Films with (11-20) faces: mean nearest-neighbour distance and surface energy

Listed below are 11 films with (11-20) faces with their mean nearest-neighbour distance and surface energy, as obtained from PET-OMat-S calculations in UPET.

```
crystal             crystal structure   film  mean nearest-neighbour distance (Å)  surface energy (J/m²)
Cd5Te4S(11-20)                    R3m  9.0 Å                                2.730                    0.2
Mg2Zn2HgTe5(11-20)                R3m  4.5 Å                                2.670                    0.2
CdHgSeS(11-20)                    R3m  8.6 Å                                2.561                    0.2
GaInSb2(11-20)                   P3m1  9.1 Å                                2.727                    0.3
CrCuS2(11-20)                     R3m  6.9 Å                                2.248                    0.6
Al4SbAsP2(11-20)                  R3m  8.1 Å                                2.408                    0.6
Si2Ge5C3(11-20)                   R3m  5.2 Å                                1.993                    0.7
LiFeN(11-20)                   P6_3mc  8.8 Å                                1.855                    1.2
NiPd2IrSi2(11-20)                P3m1  7.9 Å                                2.365                    1.6
FeCo(11-20)                      R-3m  5.0 Å                                2.403                    2.4
SiC(11-20)                       R-3m  6.2 Å                                1.675                    2.5
```

The mean nearest-neighbour distance of Al4SbAsP2(11-20) is 2.408 Å and that of FeCo(11-20) is 2.403 Å, so the two are close in this respect. Their surface energy, however, is 0.6 J/m² and 2.4 J/m² respectively. In general, a larger mean nearest-neighbour distance goes with a lower surface energy in this table, although the relation does not hold for every pair. One deviation is found for FeCo(11-20) and Si2Ge5C3(11-20). The mean nearest-neighbour distance is 2.403 Å for FeCo(11-20) and 1.993 Å for Si2Ge5C3(11-20), while the surface energy is 2.4 J/m² and 0.7 J/m², so the surface energy of FeCo(11-20) is higher despite its larger mean nearest-neighbour distance. The 3 crystals that contain silicon have a mean surface energy of 1.6 J/m², the remaining ones a mean of 0.7 J/m².